**Table of Young's modulus and elastic constant C44 for crystals that contain cadmium**

Calculated with Stillinger-Weber in LAMMPS: Young's modulus and elastic constant C44 for 8 crystals that contain cadmium.

| crystal | Young's modulus (GPa) | C44 (GPa) |
|---|---|---|
| Cd2HgTe3 (P3m1) | 47.3 | 16.25 |
| Zn5Cd2Te7 (R3m) | 54.2 | 17.11 |
| Cd3Hg2Te3Se2 (R3m) | 52.3 | 17.95 |
| CdHg3TeS3 (P3m1) | 59.1 | 20.74 |
| Zn3Cd2HgS6 (P3m1) | 89.0 | 26.88 |
| Cd8TeSe4S3 (R3m) | 81.2 | 30.05 |
| Cd2SeS (I-42d) | 89.3 | 40.77 |
| Zn3CdS4 (P-43m) | 93.9 | 41.70 |

On the whole, Young's modulus follows elastic constant C44: the higher the elastic constant C44, the higher the Young's modulus, with exceptions. Cd3Hg2Te3Se2 and Zn5Cd2Te7 go against this: Cd3Hg2Te3Se2 has the higher elastic constant C44 (17.95 GPa against 17.11 GPa) but the lower Young's modulus (52.3 GPa against 54.2 GPa). The Young's modulus of Zn3CdS4, 93.9 GPa, is the highest in the table. That of Cd2HgTe3, 47.3 GPa, is the lowest.